# Phosphorus-doped crystals that contain selenium: substitution energy and distance to the site's neighbours

Calculations with PBE in GPAW supply the substitution energy and distance to the site's neighbours of 10 phosphorus-doped crystals that contain selenium, and these values make up the table below.

\begin{tabular}{lrrrr}
\hline
crystal & crystal structure & defect & substitution energy (eV) & mean distance to neighbours (Å) \\
\hline
Ta4SeS & – & P-doped, sheet, cell of 24 atoms & 0.21 & 2.594 \\
Ge3TeSeS & Cm & P-doped, cell of 24 atoms & 0.90 & 2.520 \\
BiSbTe2Se & – & P-doped, sheet, cell of 20 atoms & 1.34 & 3.016 \\
Pb2SeS & R-3m & P-doped, cell of 28 atoms & 1.48 & 2.927 \\
GeSe2 & I-42d & P-doped, cell of 24 atoms & 1.50 & 2.353 \\
Ge2Se3S & C2 & P-doped, +2\% biaxial strain in the (100) plane, cell of 36 atoms & 1.53 & 2.363 \\
Zn2TeSe & P3m1 & P-doped, cell of 36 atoms & 1.59 & 2.345 \\
ZnSe & wurtzite & P-doped, +2\% biaxial strain in the (0001) plane, cell of 36 atoms & 1.92 & 2.350 \\
ZrSeS & Imma & P-doped, cell of 24 atoms & 2.01 & 2.581 \\
Sr2SeS & P4/mmm & P-doped, cell of 32 atoms & 3.12 & 3.073 \\
\hline
\end{tabular}

No consistent connection between the substitution energy and the distance to the site's neighbours can be discerned in these data. The distance to the site's neighbours ranges from 2.345 Å for P-doped Zn2TeSe to 3.073 Å for P-doped Sr2SeS. All defects considered here are neutral. Their energies are given for atoms exchanged with the pure elements.